Films with (10-10) faces compared by minimum direct gap, electron affinity and ionisation energy

This table gives calculated minimum direct gap, electron affinity and ionisation energy of 7 films with (10-10) faces. The calculations were done with PBE0@PBE in GPAW 26.7.0. Structure relaxation had been done beforehand with r2SCAN.

| crystal | crystal structure | film | minimum direct gap (eV) | electron affinity (eV) | ionisation energy (eV) |
|---|---|---|---|---|---|
| CsCaBr3(10-10) | P6_3/mmc | 13.4 Å | 6.6 | 0.8 | 7.339 |
| CsCdBr3(10-10) | P6_3/mmc | 19.8 Å | 4.9 | 2.1 | 6.965 |
| Mg4PBr5(10-10) | P-62m | 6.8 Å | 4.4 | 2.6 | 6.751 |
| Mg3Zn2CdTe6(10-10) | P31m | 20.1 Å | 3.1 | 3.2 | 6.338 |
| CdTe(10-10) | wurtzite | 15.8 Å | 2.5 | 3.6 | 6.093 |
| SiC(10-10) | P6_3mc | 8.0 Å, H-capped | 4.4 | 1.6 | 5.988 |
| AlN(10-10) | P6_3/mmc | 14.3 Å | 3.8 | 2.0 | 5.776 |

Electron affinity and minimum direct gap mostly change in opposite directions, with larger electron affinities going along with smaller minimum direct gaps. CsCdBr3(10-10) and SiC(10-10) go against this. CsCdBr3(10-10) has the larger electron affinity (2.1 eV against 1.6 eV), yet its minimum direct gap, 4.9 eV, is larger than that of SiC(10-10), 4.4 eV. Averaged over the 3 crystals that contain bromine, the minimum direct gap is 5.3 eV. For the remaining crystals it is 3.5 eV.